Point defects in crystals that contain oxygen: maximum atomic spin moment and gap between filled and empty levels

Listed are 8 point defects in crystals that contain oxygen with their maximum atomic spin moment and gap between filled and empty levels, as calculated with B3LYP in the unnamed code. Structural relaxation preceded the calculations and was done with r2SCAN.

| crystal | crystal structure | defect | max. spin moment of an atom (μB) | gap between filled and empty levels (eV) |
|---|---|---|---|---|
| MnCO3 | R-3c | O interstitial, cell of 41 atoms | 4.26 | 4.65 |
| Sr2FeO3 | Immm | Fe vacancy, cell of 29 atoms | 3.42 | 2.27 |
| KNaLi6Pb2O8 | P1 | Pb vacancy (site 1 of 2), cell of 35 atoms | 0.77 | 2.10 |
| Sc2AlGaO6 | Cm | 12.5% Mg | 0.74 | 1.85 |
| La2Ti2O7 | Fd-3m | Li interstitial, cell of 45 atoms | 0.59 | 1.16 |
| MgZn2O3 | P6_3mc | Zn vacancy (site 1 of 2), cell of 47 atoms | 0.49 | 0.82 |
| TiO2 | Pbcn | Cl-doped, cell of 24 atoms | 0.39 | 1.33 |
| Ca2Nb2O7 | Fd-3m | Sn-doped, cell of 44 atoms | 0.24 | 0.00 |

Gap between filled and empty levels and maximum atomic spin moment tend to rise together, a larger gap between filled and empty levels mostly going with a larger maximum atomic spin moment. The tendency does not hold for Cl-doped TiO2 and the Li interstitial in La2Ti2O7: the gap between filled and empty levels of Cl-doped TiO2 is larger (1.33 eV against 1.16 eV), while its maximum atomic spin moment is smaller (0.39 μB against 0.59 μB). The O interstitial in MnCO3 has the largest gap between filled and empty levels in the table, at 4.65 eV, and Sn-doped Ca2Nb2O7 the smallest, at 0.00 eV.